## Results for elemental crystals: Poisson's ratio, bulk modulus, estimated Vickers hardness and volume per atom

The table below lists the Poisson's ratio, bulk modulus, estimated Vickers hardness and volume per atom of 12 elemental crystals. All values were calculated with Tersoff in LAMMPS.

| crystal | structure | Poisson's ratio | bulk modulus (GPa) | estimated Vickers hardness (GPa) | volume per atom (Å³) |
|---|---|---|---|---|---|
| C | R-3 | 0.18 | 419.5 | 52.15 | 5.6 |
| C | diamond | 0.05 | 446.2 | 86.33 | 5.7 |
| Si | R-3 | 0.31 | 91.2 | 6.05 | 18.2 |
| Si | Ia-3 | 0.31 | 95.7 | 6.30 | 18.3 |
| Si | P6_3/mmc | 0.27 | 97.8 | 7.85 | 20.0 |
| Ge | Ia-3 | 0.28 | 72.2 | 5.69 | 21.0 |
| Si | I4/mmm | 0.31 | 89.1 | 5.90 | 21.3 |
| Ge | P4_32_12 | 0.23 | 33.3 | 3.33 | 21.8 |
| Si | Cmcm | 0.31 | 83.3 | 5.48 | 22.0 |
| Ge | diamond | 0.20 | 75.8 | 8.75 | 22.6 |
| Ge | P6_3/mmc | 0.19 | 75.8 | 8.77 | 22.6 |
| Ge | I4/mmm | 0.24 | 68.5 | 6.36 | 24.2 |

The largest volume per atom in the table belongs to Ge (I4/mmm) (24.2 Å³), and the smallest to C (R-3) (5.6 Å³). In this table, a higher bulk modulus mostly goes along with a smaller volume per atom.

One exception is Si (Cmcm) compared with Ge (Ia-3): its bulk modulus is higher, 83.3 GPa against 72.2 GPa, but its volume per atom of 22.0 Å³ is larger than the 21.0 Å³ of Ge (Ia-3). Taken together, the 5 crystals in the table that contain germanium have a mean volume per atom of 22.4 Å³. For the other crystals, the mean is 15.9 Å³.